Calculated with PET-OMat-S in UPET: lattice parameter c and maximum zone-centre phonon frequency without LO shift of 10 crystals of space group I-42d that contain sulfur.

| crystal | c (Å) | max. phonon at Γ, no LO shift (cm⁻¹) |
|---|---|---|
| MgHgS2 | 11.745 | 340.5 |
| Hg2SeS | 12.257 | 237.5 |
| Ga2SiS | 11.384 | 398.6 |
| LiAlS2 | 10.304 | 426.0 |
| LiYS2 | 12.213 | 313.9 |
| GaCuS2 | 10.591 | 342.4 |
| LiInS2 | 11.270 | 356.6 |
| InAuS2 | 11.602 | 290.1 |
| GeS2 | 9.034 | 383.0 |
| LiGaS2 | 10.424 | 366.6 |

Of all entries, Hg2SeS shows the largest lattice parameter c (12.257 Å) and GeS2 the smallest (9.034 Å). As a rule, where the maximum zone-centre phonon frequency without LO shift is higher, the lattice parameter c is smaller. The tendency does not always hold. For Ga2SiS, the maximum zone-centre phonon frequency without LO shift is higher than for GaCuS2 (398.6 cm⁻¹ against 342.4 cm⁻¹), and still its lattice parameter c is larger (11.384 Å against 10.591 Å). Only one element changes in the series LiAlS2 10.304 Å, LiGaS2 10.424 Å, LiInS2 11.270 Å. The lattice parameter c rises at every step down the group.